# Crystals of three elements, with calculated maximum zone-centre phonon frequency without LO shift and elastic constant C33

The following 11 crystals of three elements were calculated with PBEsol in the unnamed plane-wave code, and the table reports their maximum zone-centre phonon frequency without LO shift and elastic constant C33.

<table>
<tr><th>crystal</th><th>structure</th><th>max. phonon at Γ, no LO shift (cm⁻¹)</th><th>C33 (GPa)</th></tr>
<tr><td>Si5PbN8</td><td>R-3m</td><td>876.00</td><td>524.82</td></tr>
<tr><td>GaAlN2</td><td>R3m</td><td>705.15</td><td>419.17</td></tr>
<tr><td>Y2GaN3</td><td>P3m1</td><td>659.49</td><td>130.27</td></tr>
<tr><td>TiAlN2</td><td>P-4m2</td><td>656.42</td><td>288.25</td></tr>
<tr><td>TiTa2Si2</td><td>P4/mbm</td><td>496.70</td><td>335.16</td></tr>
<tr><td>TiAl2Cu</td><td>P-6m2</td><td>338.82</td><td>254.50</td></tr>
<tr><td>MgCd4Te5</td><td>R3m</td><td>260.77</td><td>64.86</td></tr>
<tr><td>HfGeSe4</td><td>I4_1/a</td><td>248.18</td><td>132.31</td></tr>
<tr><td>Nb3Co2Cu</td><td>P4/mmm</td><td>240.13</td><td>283.07</td></tr>
<tr><td>Zn5Te2Se3</td><td>R3m</td><td>234.66</td><td>106.81</td></tr>
<tr><td>MgSn2As2</td><td>R-3m</td><td>201.62</td><td>72.91</td></tr>
</table>

A higher elastic constant C33 usually goes with a higher maximum zone-centre phonon frequency without LO shift in this table. A case that does not fit is the comparison of Nb3Co2Cu (elastic constant C33 283.07 GPa, maximum zone-centre phonon frequency without LO shift 240.13 cm⁻¹) with Y2GaN3 (elastic constant C33 130.27 GPa, maximum zone-centre phonon frequency without LO shift 659.49 cm⁻¹), where the higher elastic constant C33 is accompanied by a lower maximum zone-centre phonon frequency without LO shift. With elastic constants C33 of 288.25 GPa and 283.07 GPa, TiAlN2 and Nb3Co2Cu are nearly alike in this respect, but their maximum zone-centre phonon frequencies without LO shift, 656.42 cm⁻¹ and 240.13 cm⁻¹, are clearly apart.